The values in the table are the surface energy and mean nearest-neighbour distance of 10 films that contain palladium, each calculated with MACE-MPA-0 in MACE.

```
crystal         crystal structure    film  surface energy (J/m²)  mean nearest-neighbour distance (Å)
PdPtSi2(100)               Pmn2_1   5.3 Å                  1.388                                2.416
GaPd2Sb(100)               Pmn2_1   7.4 Å                  0.869                                2.568
Pd5PtGe3(010)                Amm2  11.5 Å                  1.246                                2.509
Fe3Co2Pd(100)                Cmmm   4.0 Å                  1.784                                2.428
HfPdSi(010)                  Pnma   7.8 Å                  2.109                                2.532
CoPd(11-20)               WC type   5.3 Å                  1.645                                2.453
PdTe2(001)                   Pa-3  13.5 Å                  0.194                                2.726
Co3Pd2(110)                I4/mmm   3.7 Å                  1.765                                2.372
AuPdSn8(010)                 C222   5.8 Å                  0.335                                2.822
NiPdBi2(11-20)              P-3m1   6.4 Å                  0.707                                2.675
```

Where the surface energy was higher, the mean nearest-neighbour distance was usually smaller. Not every pair followed this tendency. HfPdSi(010) had the higher surface energy (2.109 J/m² against 1.388 J/m² for PdPtSi2(100)), yet its mean nearest-neighbour distance was larger: 2.532 Å against 2.416 Å. At one end of the range was AuPdSn8(010), with a mean nearest-neighbour distance of 2.822 Å. At the other was Co3Pd2(110), with 2.372 Å.